Computed shear modulus, elastic constant C12 and elastic constant C44 for crystals that contain nickel

This table lists 13 crystals that contain nickel with their shear modulus, elastic constant C12 and elastic constant C44. All values were calculated with PET-OMat-S in UPET.

```
crystal      structure  shear modulus (GPa)  C12 (GPa)  C44 (GPa)
SrGaNi2Si         I4mm                 27.5         18      28.37
LiLa2NiSb4       P-4m2                 29.1         40      29.77
Ni2AgIr3          P3m1                 86.4        173      53.47
Mg2Co3Ni3C2      P-4m2                 80.3        104      60.04
Ni4PdPt2           R3m                 77.9        156      62.71
MgNi2Sb        Heusler                 35.8        102      65.02
LuFeNiO4           R3m                 54.0        138      67.21
NiPdSiGe          Pmm2                 50.1        131      67.78
Mn2NiAu         P4/mmm                 47.5        118      77.96
Mn2Fe2Ni3Pd       P4mm                 65.0         64      97.35
AlNi6Au         P4/mmm                 70.5        162     101.65
Fe3CoNiPt         P4mm                 67.7        108     104.24
NiRu3            P-6m2                137.3        163     113.82
```

The highest elastic constant C12 in the table belongs to Ni2AgIr3, at 173 GPa, and the lowest to SrGaNi2Si, at 18 GPa. Across the table, a higher shear modulus is mostly found in crystals whose elastic constant C12 is higher.

One exception is LuFeNiO4: its elastic constant C12 is higher than that of Mg2Co3Ni3C2 (138 GPa against 104 GPa), yet its shear modulus is lower, at 54.0 GPa against 80.3 GPa. Mn2NiAu and Mn2Fe2Ni3Pd form a further exception. The elastic constant C12 of Mn2NiAu, 118 GPa, is higher than the 64 GPa of Mn2Fe2Ni3Pd, whereas the shear modulus of Mn2NiAu, 47.5 GPa, is lower than the 65.0 GPa of Mn2Fe2Ni3Pd.